**Data brief: lattice parameter a and density of crystals of space group P2_13 that contain nickel**

The table lists the lattice parameter a and density of 8 crystals of space group P2_13 that contain nickel, calculated with PBEsol in VASP. Unlike the other columns, the mean atomic mass came from the formula rather than from the calculations.

| crystal | mean atomic mass (u) | a (Å) | density (g/cm³) |
|---|---|---|---|
| NiSi | 43.4 | 4.47 | 6.457 |
| AlNi | 42.8 | 4.58 | 5.935 |
| NiGe | 65.7 | 4.66 | 8.622 |
| NiAsS | 55.2 | 5.61 | 6.229 |
| NiAsSe | 70.9 | 5.78 | 7.310 |
| NiSbS | 70.8 | 5.86 | 7.025 |
| Fe3NiSi | 50.9 | 6.01 | 7.766 |
| NiBiSe | 115.5 | 6.15 | 9.897 |

The mean atomic mass mostly rose with the lattice parameter a across the table. Against this, Fe3NiSi had a larger lattice parameter a than NiGe (6.01 Å and 4.66 Å), while its mean atomic mass was lower (50.9 u and 65.7 u). Of all entries, NiBiSe gave the largest lattice parameter a (6.15 Å) and NiSi the smallest (4.47 Å).